Crystals of three elements: computed formation energy and density of states near the Fermi level

Below you will find formation energy and density of states near the Fermi level of 10 crystals of three elements. The numbers come from r2SCAN calculations run in GPAW 26.7.0. Mean atomic mass is listed for reference only. It comes from the formula, not from the calculations.

```json
[
  {"crystal": "TaVSi2", "structure": "R-3m", "mean atomic mass (u)": 72.02, "formation energy (eV/atom)": -0.021, "DOS within 0.2 eV of the Fermi level (states/eV per atom)": 0.69},
  {"crystal": "LiBiSe3", "structure": "R-3c", "mean atomic mass (u)": 90.57, "formation energy (eV/atom)": -0.271, "DOS within 0.2 eV of the Fermi level (states/eV per atom)": 0.60},
  {"crystal": "VSbC2", "structure": "P6_3mc", "mean atomic mass (u)": 49.18, "formation energy (eV/atom)": 0.720, "DOS within 0.2 eV of the Fermi level (states/eV per atom)": 0.55},
  {"crystal": "Mg2CuGe", "structure": "F-43m", "mean atomic mass (u)": 46.20, "formation energy (eV/atom)": 0.122, "DOS within 0.2 eV of the Fermi level (states/eV per atom)": 0.41},
  {"crystal": "Al4CuPt", "structure": "P4/mmm", "mean atomic mass (u)": 61.09, "formation energy (eV/atom)": -0.367, "DOS within 0.2 eV of the Fermi level (states/eV per atom)": 0.34},
  {"crystal": "MgCuO2", "structure": "I4_1/amd", "mean atomic mass (u)": 29.96, "formation energy (eV/atom)": -1.757, "DOS within 0.2 eV of the Fermi level (states/eV per atom)": 0.33},
  {"crystal": "InAgAu", "structure": "R3m", "mean atomic mass (u)": 139.89, "formation energy (eV/atom)": -0.031, "DOS within 0.2 eV of the Fermi level (states/eV per atom)": 0.33},
  {"crystal": "SiSn2C5", "structure": "P3m1", "mean atomic mass (u)": 40.70, "formation energy (eV/atom)": 1.098, "DOS within 0.2 eV of the Fermi level (states/eV per atom)": 0.22},
  {"crystal": "Ge2PbC3", "structure": "P3m1", "mean atomic mass (u)": 64.75, "formation energy (eV/atom)": 0.886, "DOS within 0.2 eV of the Fermi level (states/eV per atom)": 0.13},
  {"crystal": "Hf2TiC3", "structure": "P-3m1", "mean atomic mass (u)": 73.48, "formation energy (eV/atom)": -1.059, "DOS within 0.2 eV of the Fermi level (states/eV per atom)": 0.12}
]
```

Knowing the formation energy of a crystal here tells you little about its mean atomic mass. SiSn2C5 comes out on top for formation energy with 1.098 eV/atom, while MgCuO2 sits at the bottom with -1.757 eV/atom.